I ran SevenNet-0 calculations in SevenNet for 12 crystals that contain selenium, and the table collects the resulting density, mean nearest-neighbour distance and formation energy. Unlike the other values, the mean atomic mass comes straight from the chemical formula.

\begin{tabular}{lrrrr}
\hline
crystal & density (g/cm³) & mean nearest-neighbour distance (Å) & formation energy (eV/atom) & mean atomic mass (u) \\
\hline
Mg6SeSO4 (P-3m1) & 3.518 & 2.276 & -2.0124 & 27 \\
In2Ag2SeS3 (C2) & 4.910 & 2.542 & -0.4349 & 78 \\
Zn2PbSeS2 (P3m1) & 5.280 & 2.499 & -0.6343 & 80 \\
SnPbSeO2 (I4mm) & 8.066 & 2.418 & -0.9151 & 87 \\
Cd4TeSeS2 (Cm) & 5.070 & 2.634 & -0.5780 & 90 \\
ZnCd2TeSe2 (Imm2) & 5.356 & 2.639 & -0.5851 & 96 \\
GeSnSb4Se8 (Cm) & 5.279 & 2.676 & -0.2314 & 94 \\
Hg4Se3S (P-43m) & 7.443 & 2.655 & -0.1865 & 134 \\
Zn6TeSeS4 (R3) & 4.523 & 2.403 & -0.7021 & 61 \\
In2TeSe (P4/mmm) & 6.289 & 3.064 & -0.3451 & 109 \\
Li2Ga2Se3S (C2) & 3.769 & 2.404 & -0.9410 & 53 \\
ZnCd6Hg3Te8Se2 (C2) & 6.067 & 2.782 & -0.4172 & 126 \\
\hline
\end{tabular}

In2TeSe has the largest mean nearest-neighbour distance here (3.064 Å), while Mg6SeSO4 sits at the other end with 2.276 Å. I see a general tendency for the mean nearest-neighbour distance to be larger when the mean atomic mass is higher. It is a tendency, not a law. SnPbSeO2 and In2Ag2SeS3 break the pattern. With 87 u, SnPbSeO2 has the higher mean atomic mass (against 78 u for In2Ag2SeS3), while its mean nearest-neighbour distance of 2.418 Å is smaller than the 2.542 Å of In2Ag2SeS3.